**Values of minimum direct gap, electron affinity and ionisation energy for films that contain sulfur**

Listed here are 8 films that contain sulfur together with their minimum direct gap, electron affinity and ionisation energy. All values were obtained from PBE0@PBE calculations carried out in GPAW. Before these calculations, all structures had been relaxed using PBE.

| crystal | crystal structure | film | minimum direct gap (eV) | electron affinity (eV) | ionisation energy (eV) |
|---|---|---|---|---|---|
| CdHgS2(11-20) | R3m | 10.5 Å | 2.425 | 4.33 | 6.76 |
| In2SeS(100) | Pmn2_1 | 8.2 Å | 2.835 | 3.90 | 6.74 |
| NaBiSeS(100) | Pmn2_1 | 4.2 Å | 2.859 | 2.47 | 5.21 |
| ZnCd2SeS2(11-20) | P3m1 | 8.3 Å | 3.248 | 3.67 | 6.92 |
| SnS2(110) | I-42d | 10.8 Å | 3.282 | 4.46 | 7.74 |
| ZnCdSeS(11-20) | P3m1 | 6.2 Å | 3.679 | 3.39 | 7.07 |
| LiPS3(110) | C2/m | 11.3 Å | 4.056 | 3.55 | 7.53 |
| Mg2SO(110) | P4/mmm | 4.9 Å | 5.171 | 2.09 | 7.26 |

There is a general tendency for the minimum direct gap to be larger when the ionisation energy is higher. The tendency does not hold for CdHgS2(11-20) and NaBiSeS(100): CdHgS2(11-20) has the higher ionisation energy of the two, 6.76 eV against 5.21 eV, but its minimum direct gap, 2.425 eV, is smaller than that of NaBiSeS(100), 2.859 eV. The comparison of SnS2(110) with Mg2SO(110) also runs against the tendency. With an ionisation energy of 7.74 eV, compared with 7.26 eV for Mg2SO(110), SnS2(110) has the higher ionisation energy of the two, but its minimum direct gap is smaller: 3.282 eV against 5.171 eV. Values of the minimum direct gap extend from 5.171 eV in the case of Mg2SO(110) to 2.425 eV in the case of CdHgS2(11-20).